Table of formation energy and mean nearest-neighbour distance for crystals that contain carbon

The table lists 8 crystals that contain carbon with their formation energy and mean nearest-neighbour distance. All values were calculated with PET-OMat-S in UPET.

\begin{tabular}{lrrr}
\hline
crystal & structure & formation energy (eV/atom) & mean nearest-neighbour distance (Å) \\
\hline
Si2Ge5C5 & Pm & 0.46 & 1.8978 \\
Si5Ge4Sn3C4 & Pm & 0.39 & 2.1190 \\
HfSi2C3 & I-4m2 & -0.08 & 1.9606 \\
Nb3Ru3CN5 & P4mm & -0.16 & 2.1244 \\
TiNb5CrWC4 & Pm & -0.41 & 2.1252 \\
Zr3Al2W3C4 & P3m1 & -0.45 & 2.2965 \\
Nb3AlC2N2 & Cm & -0.46 & 2.1570 \\
Zr2CN & R3m & -0.94 & 2.1662 \\
\hline
\end{tabular}

The mean nearest-neighbour distance and the formation energy tend to move in opposite ways. A larger mean nearest-neighbour distance usually comes with a lower formation energy. HfSi2C3 and Si5Ge4Sn3C4 are a counterexample. With 2.1190 Å against 1.9606 Å, Si5Ge4Sn3C4 has the larger mean nearest-neighbour distance. But its formation energy is higher: 0.39 eV/atom, against -0.08 eV/atom for HfSi2C3. Of the crystals here, 3 contain silicon. For them the mean formation energy is 0.26 eV/atom, against -0.48 eV/atom for the others.